### Summary of density and volume per atom in crystals of four elements

The table lists the density and volume per atom of 8 crystals of four elements, calculated with PET-OMat-S+D3(BJ) in UPET. No calculation is needed for the mean atomic mass, which the formula fixes.

| crystal | mean atomic mass (u) | density (g/cm³) | volume per atom (Å³) |
|---|---|---|---|
| Mg8TeSe3S4 (P3m1) | 43 | 2.88 | 24.762 |
| NaLiMg2F6 (Amm2) | 19 | 3.02 | 10.570 |
| CaLiCrF6 (P-31c) | 24 | 3.14 | 12.510 |
| SrAlInS4 (Ama2) | 51 | 3.53 | 24.068 |
| BaCaTi2O6 (P4/mmm) | 37 | 5.03 | 12.180 |
| TaCu3Se2S2 (Cmm2) | 74 | 5.99 | 20.571 |
| Cu2GePbSe4 (I-4) | 90 | 6.00 | 25.003 |
| Bi3SbS4Br4 (Pm) | 100 | 6.20 | 26.695 |

In this set, the density is highest for Bi3SbS4Br4 (6.20 g/cm³) and lowest for Mg8TeSe3S4 (2.88 g/cm³). On the whole, entries whose mean atomic mass is higher also show a higher density. Despite a mean atomic mass of 43 u, higher than the 24 u of CaLiCrF6, Mg8TeSe3S4 has a density of 2.88 g/cm³, which is lower than the 3.14 g/cm³ of CaLiCrF6. Despite heavier atoms, Mg8TeSe3S4 is less dense than CaLiCrF6. Each atom takes up 24.762 Å³, against 12.510 Å³, and that accounts for the difference.